Calculated formation energy, mean nearest-neighbour distance and density of states near the Fermi level for crystals of space group P4/mmm

We start from 8 crystals of space group P4/mmm. For each of them the table gives the formation energy, mean nearest-neighbour distance and density of states near the Fermi level, calculated at the r2SCAN level with the unnamed plane-wave code.

```
crystal    formation energy (eV/atom)  mean nearest-neighbour distance (Å)  DOS within 0.2 eV of the Fermi level (states/eV per atom)
CoCuW2                         0.5162                               2.6098                                                      0.904
AlInP2                        -0.1571                               2.6455                                                      0.474
AuPdSn4                       -0.1868                               2.8355                                                      0.354
Ta5RuW4                       -0.1935                               2.7782                                                      0.494
TiVGe2                        -0.2086                               2.5362                                                      0.835
NiPdSi4                       -0.2336                               2.3759                                                      0.293
ZrHf2NbN4                     -1.7070                               2.2287                                                      0.341
KNb2AlO6                      -2.3462                               2.1641                                                      0.181
```

Crystals with a larger mean nearest-neighbour distance mostly have a higher formation energy as well, although this is a tendency rather than a strict rule. A counterexample is found in AuPdSn4 and CoCuW2: 2.8355 Å against 2.6098 Å in mean nearest-neighbour distance, so AuPdSn4 has the larger mean nearest-neighbour distance, but -0.1868 eV/atom against 0.5162 eV/atom in formation energy, so its formation energy is lower. The mean nearest-neighbour distance ranges from 2.1641 Å for KNb2AlO6 to 2.8355 Å for AuPdSn4.